Distance to the site's neighbours, change in volume per atom and maximum atomic spin moment, calculated for point defects in crystals that contain aluminium

Calculated values of distance to the site's neighbours, change in volume per atom and maximum atomic spin moment are given for 12 point defects in crystals that contain aluminium. The calculations used r2SCAN in VASP.

\begin{tabular}{lrrrrr}
\hline
crystal & crystal structure & defect & mean distance to neighbours (Å) & change in volume (\%) & max. spin moment of an atom (μB) \\
\hline
AlPO4 & C222\_1 & Zn-doped, cell of 24 atoms & 1.900 & -0.1 & 0.13 \\
ScAl2GaN4 & Pm & 25\% O, +1.6\% biaxial strain in the (001) plane & 1.999 & -1.0 & 0.16 \\
K2Al2Sb2O7 & P-3m1 & Pb-doped, cell of 26 atoms & 2.093 & 1.6 & 0.17 \\
AlGa5N6 & R3 & C-doped, cell of 48 atoms & 1.961 & 0.5 & 0.21 \\
AlGaIn2N4 & I-4 & 25\% Cd & 2.247 & 0.8 & 0.23 \\
NaAlTeS & Pmm2 & Sb-doped, cell of 32 atoms & 2.627 & -0.1 & 0.28 \\
ScAlO3 & Pnma & 25\% Hf & 2.235 & 1.0 & 0.32 \\
Al2CdSe4 & I-4 & Bi-doped, cell of 35 atoms & 2.888 & 2.8 & 0.32 \\
Al2O3 & R-3 & P-doped, cell of 40 atoms & 2.294 & 4.5 & 0.35 \\
YAlO3 & R32 & Zr-doped, cell of 40 atoms & 2.178 & -0.8 & 0.52 \\
YTiAl2O6 & R3 & 12.5\% Pb & 2.415 & 5.0 & 0.82 \\
AlRu & CsCl type & 25\% Gd & 2.762 & 16.5 & 6.91 \\
\hline
\end{tabular}

Of all the entries, AlRu with 25% Gd has the largest maximum atomic spin moment, at 6.91 μB. The smallest maximum atomic spin moment, 0.13 μB, is found for Zn-doped AlPO4. On the whole, the distance to the site's neighbours rises with the maximum atomic spin moment. For Zr-doped YAlO3 and Sb-doped NaAlTeS the order is different: Zr-doped YAlO3 has the larger maximum atomic spin moment (0.52 μB versus 0.28 μB), while its distance to the site's neighbours (2.178 Å) is smaller than that of Sb-doped NaAlTeS (2.627 Å). YTiAl2O6 with 12.5% Pb relative to Bi-doped Al2CdSe4 is a further case. Its maximum atomic spin moment is larger (0.82 μB and 0.32 μB respectively), whereas its distance to the site's neighbours is smaller (2.415 Å and 2.888 Å respectively).